## Table of density, transverse speed of sound and heat capacity at 300 K for crystals that contain arsenic

Calculated values only: density, transverse speed of sound and heat capacity at 300 K of 14 crystals that contain arsenic, obtained with VASP at the PBEsol level.

| crystal | structure | density (g/cm³) | transverse speed of sound (km/s) | isobaric heat capacity at 300 K (J/(K·mol of atoms)) |
|---|---|---|---|---|
| SrPd2As2 | Fmmm | 7.7 | 2.21 | 25 |
| Y4Bi3As | Pm-3m | 7.6 | 2.23 | 25 |
| CaPd2As2 | I4/mmm | 7.2 | 2.06 | 25 |
| NbAsP | Cm | 6.6 | 3.97 | 22 |
| Ga4AsN3 | P-43m | 5.9 | 3.49 | 20 |
| Ga3AsN2 | I-4m2 | 5.9 | 3.08 | 21 |
| LaSc3As4 | Pm-3m | 5.3 | 3.03 | 24 |
| AlIn2As3 | Imm2 | 5.1 | 2.45 | 23 |
| Ga2AsP | P-4m2 | 4.8 | 3.17 | 23 |
| ZnSiAs2 | I-42d | 4.7 | 3.06 | 23 |
| GaAlAs2 | P3m1 | 4.5 | 2.99 | 23 |
| Al2InAs3 | Imm2 | 4.4 | 2.80 | 23 |
| CaBe2As2 | P-3m1 | 4.0 | 3.48 | 22 |
| Na2MgZnAs2 | P-4m2 | 3.7 | 2.50 | 24 |

Crystals with a higher transverse speed of sound mostly have a lower heat capacity at 300 K, though not in every case. Compare LaSc3As4 with AlIn2As3. The transverse speed of sound of LaSc3As4 is 3.03 km/s, that of AlIn2As3 2.45 km/s, and yet the heat capacity at 300 K of LaSc3As4 (24 J/(K·mol of atoms)) is higher than that of AlIn2As3 (23 J/(K·mol of atoms)). At 3.97 km/s, the transverse speed of sound of NbAsP is the highest in the set, while CaPd2As2 sits at the bottom with 2.06 km/s.